Poisson's ratio, minimum direct gap, formation energy and shear modulus for a set of crystals of 5 elements

This table lists 10 crystals of 5 elements with their Poisson's ratio, minimum direct gap, formation energy and shear modulus. All values were calculated with PBEsol in GPAW 26.7.0.

\begin{tabular}{lrrrr}
\hline
crystal & Poisson's ratio & minimum direct gap (eV) & formation energy (eV/atom) & shear modulus (GPa) \\
\hline
CdCuAgSiSe4 (I-4) & 0.3603 & 0.239 & -0.3353 & 19.8 \\
CdCu2SiSe2S2 (Fmm2) & 0.3412 & 0.713 & -0.4512 & 27.3 \\
KBaNbPbO6 (F-43m) & 0.2607 & 1.563 & -2.2041 & 83.5 \\
CsRbAgSbCl6 (F-43m) & 0.3505 & 2.246 & -1.3315 & 10.4 \\
BaSrZrTiO6 (F-43m) & 0.2540 & 2.386 & -3.2823 & 102.0 \\
BaSrHfTiO6 (F-43m) & 0.2502 & 2.471 & -3.2928 & 106.7 \\
BaSrHfTiO6 (I-4) & 0.2588 & 2.541 & -3.2932 & 98.8 \\
Ti2SiGeN4O2 (P1) & 0.3024 & 2.568 & -1.4528 & 40.4 \\
ZrHfTiSiO8 (P2) & 0.3566 & 2.668 & -3.1217 & 62.3 \\
CsRbNaYCl6 (F-43m) & 0.2786 & 5.047 & -2.1928 & 11.3 \\
\hline
\end{tabular}

Sorting by Poisson's ratio brings out a trend: the formation energy is mostly higher where the Poisson's ratio is higher, even if not in every case. Against this tendency, ZrHfTiSiO8 has a higher Poisson's ratio than Ti2SiGeN4O2 (0.3566 against 0.3024) but a lower formation energy (-3.1217 eV/atom against -1.4528 eV/atom). For the crystals that contain barium, 4 in number, the mean Poisson's ratio is 0.2559. The rest come to 0.3316. Similar Poisson's ratio (0.3603 for CdCuAgSiSe4, 0.3566 for ZrHfTiSiO8) goes here with a clearly different formation energy (-0.3353 eV/atom and -3.1217 eV/atom).